The table lists the band gap and surface energy of 13 films with (11-20) faces that contain germanium. All values were calculated with r2SCAN in GPAW.

```
crystal            crystal structure   film  band gap (eV)  surface energy (J/m²)
NbGe2(11-20)                  P6_222  8.2 Å           0.00                    1.7
GeC5(11-20)                     P3m1  4.1 Å           0.00                    1.5
TaGe2(11-20)                  P6_222  4.1 Å           0.00                    1.4
Si3Ge2SnC2(11-20)               P3m1  7.2 Å           0.48                    0.9
SrAlGe(11-20)                  P-6m2  8.6 Å           0.00                    0.9
GePbC(11-20)                   P-3m1  5.8 Å           0.00                    0.9
SrGe2(11-20)               CdI2 type  8.4 Å           0.00                    0.7
GePb3C2(11-20)                  P3m1  7.8 Å           0.00                    0.6
SiGe2C(11-20)                   P3m1  3.5 Å           0.16                    0.6
GePb2C(11-20)                    R3m  4.0 Å           0.61                    0.5
CuGeAsSe(11-20)                  R3m  3.9 Å           1.08                    0.4
GeSnTeSe(11-20)                  R3m  6.3 Å           0.74                    0.4
MgGeSb2(11-20)                  P3m1  8.9 Å           0.18                    0.3
```

Of all crystals in the table, NbGe2(11-20) has the highest surface energy, at 1.7 J/m². The lowest surface energy belongs to MgGeSb2(11-20), at 0.3 J/m². Crystals with a larger band gap mostly have a lower surface energy. There are exceptions. The tendency fails for Si3Ge2SnC2(11-20) and GePb3C2(11-20). Of the two, Si3Ge2SnC2(11-20) has the larger band gap, with 0.48 eV against 0.00 eV. But the surface energy of Si3Ge2SnC2(11-20) is higher: 0.9 J/m² against 0.6 J/m².